For 9 crystals that contain oxygen, we calculated the band gaps with revPBE, using GPAW 26.7.0, and collect the results in the following table. All structures were taken from an earlier relaxation with PBE. The column with the mean atomic mass contains no calculated values. These follow from the formula of each crystal.

| crystal | structure | band gap (eV) | mean atomic mass (u) |
|---|---|---|---|
| SrCO3 | Pnma | 4.9 | 30 |
| ZrSiO4 | C2 | 5.0 | 31 |
| Be3HgO4 | I-42m | 1.6 | 36 |
| Zn2GeSnO6 | R3 | 1.2 | 42 |
| Sr2TaAlO6 | P4/mmm | 1.1 | 48 |
| TlClO4 | F-43m | 4.7 | 51 |
| Ba2TiTaO6 | P4/mmm | 0.0 | 60 |
| Ta2NbO6 | P-3m1 | 0.0 | 61 |
| HfTaO4 | I4_1/a | 0.0 | 71 |

If the table is split into the 4 crystals that contain tantalum and the others, the mean band gap is 0.3 eV for the first group and 3.5 eV for the second. Looking down the table, one sees that the band gap mostly runs opposite to the mean atomic mass: crystals with a higher mean atomic mass usually have a smaller band gap. TlClO4 is an exception to this trend: its mean atomic mass is higher than that of Zn2GeSnO6 (51 u against 42 u), yet its band gap is larger (4.7 eV against 1.2 eV).